The table below lists the band gap, density and mean nearest-neighbour distance of 15 crystals that contain aluminium, calculated with MS2 in GPAW 26.7.0. The mean atomic mass is not a result of the calculations but follows directly from the formula.

```
crystal          structure  band gap (eV)  density (g/cm³)  mean nearest-neighbour distance (Å)  mean atomic mass (u)
TiAl2W                Cmmm          0.000             7.72                                2.741                 71.42
AlAs             rock salt          0.000             4.69                                2.623                 50.95
LiAlGe        half-Heusler          0.232             3.32                                2.588                 35.52
Al2Pt               P4/mmm          0.000             7.90                                2.572                 83.01
Al2Ir               P4/mmm          0.000             8.06                                2.547                 82.06
AlInAsP               P3m1          1.261             4.27                                2.476                 61.92
AlGa2P3              I-4m2          1.963             3.48                                2.372                 43.23
GaAlP2                 R3m          1.939             3.19                                2.371                 39.66
LiAlC         half-Heusler          1.035             2.59                                2.121                 15.31
Al2Ga3InP3N3          P31m          0.000             4.40                                2.097                 42.74
GaAlN2              P4/mmm          1.329             5.78                                2.077                 31.18
YScAl2N4              P4mm          0.550             4.60                                1.995                 30.48
ScAl3N4              P-43m          3.491             3.30                                1.936                 22.74
GaAlN2               P-4m2          2.880             4.65                                1.915                 31.18
AlBN2                P-4m2          3.471             3.39                                1.692                 16.45
```

TiAl2W shows the largest mean nearest-neighbour distance in the table (2.741 Å), while the smallest belongs to AlBN2 (1.692 Å). Taken as a whole, the table shows a tendency for the mean atomic mass to be higher in crystals whose mean nearest-neighbour distance is larger. LiAlC goes against this trend. Its mean nearest-neighbour distance is larger than that of GaAlN2 (P-4m2), 2.121 Å against 1.915 Å. Yet its mean atomic mass is lower, 15.31 u against 31.18 u.